Below are calculated densities of states near the Fermi level for 10 crystals of space group Pm-3. The calculations used PBE and ran in VASP. The atom positions and cell shapes come from an earlier relaxation with PBEsol. Unlike the other values, the mean atomic mass is fixed by the formula alone.

```
crystal	mean atomic mass (u)	DOS within 0.2 eV of the Fermi level (states/eV per atom)
Zr6ZnPt	100.98	1.3
AlPtMo6	99.72	0.5
Zr6ZnPd	89.89	1.3
Ti6AuIr	84.55	1.2
Zr6ZnCu	84.53	1.1
Zr6ZnCo	83.96	1.4
Zr6ZnNi	83.93	1.3
V6GaGe	56.00	1.6
V6SiGe	50.80	1.4
V6AlGe	50.66	1.6
```

In most cases, the crystal with the higher mean atomic mass has the lower density of states near the Fermi level. Zr6ZnPt and Zr6ZnCu go against the trend. The mean atomic mass is 100.98 u for Zr6ZnPt and 84.53 u for Zr6ZnCu. But the density of states near the Fermi level is 1.3 states/eV per atom for Zr6ZnPt and 1.1 states/eV per atom for Zr6ZnCu, so it is higher for Zr6ZnPt. On average, the density of states near the Fermi level is 1.5 states/eV per atom for the 3 crystals that contain vanadium, and 1.2 states/eV per atom for the others.